We calculated the Young's modulus and minimum optical phonon frequency of 8 crystals that contain oxygen. The calculations used PET-OMAD-S and were run in UPET 0.3.1.

```
crystal          structure  Young's modulus (GPa)  min. optical phonon at Γ (cm⁻¹)
Li2NbVO6               R-3                    238                           −305.3
Si2GeO6                 C2                     75                            120.0
CrReO6                P4mm                    180                            −69.0
KTaO3     cubic perovskite                    298                            107.5
NaMoSO                 R3m                    127                            165.4
MgZnO2              P4/mmm                    252                            193.9
BaHgO2                R-3m                     36                             76.4
Li6WSiO8                Pm                     93                            117.8
```

At the top of the range in Young's modulus is KTaO3, with 298 GPa. At the bottom is BaHgO2, with 36 GPa. Here the Young's modulus and the minimum optical phonon frequency seem unrelated. Neither tracks the other in a clear way.

In the table of phonon frequencies, a negative value stands for an imaginary frequency. An imaginary frequency means that the structure is not stable in this form.